### Table of outward shift of the neighbours and gap between filled and empty levels: point defects in crystals that contain silicon

Below are outward shift of the neighbours and gap between filled and empty levels for 7 point defects in crystals that contain silicon. The values come from r2SCAN+rVV10 calculations run in the unnamed plane-wave code.

| crystal | crystal structure | defect | mean outward shift of neighbours (Å) | gap between filled and empty levels (eV) |
|---|---|---|---|---|
| Si9Sn | R3m | Sn-on-Si antisite (site 9 of 9), cell of 30 atoms | 0.2 | 0.053 |
| Tl2SiF6 | Fm-3m | F vacancy, cell of 35 atoms | 0.1 | 0.778 |
| GeSiC2 | P-6m2 | C vacancy (next to 3 Si), cell of 35 atoms | 0.0 | 0.000 |
| SiGe | zinc blende | Si-on-Ge antisite, cell of 32 atoms | 0.0 | 0.740 |
| Si3N4 | P6_3/m | N vacancy (site 2 of 2), cell of 41 atoms | −0.1 | 0.000 |
| SiC4 | R-3m | C-on-Si antisite, cell of 70 atoms | −0.2 | 1.475 |
| Si9GeSn2 | P31m | Si vacancy (next to 1 Ge, 1 Si and 2 Sn), cell of 35 atoms | −0.3 | 0.000 |

No clear link between gap between filled and empty levels and outward shift of the neighbours appears here.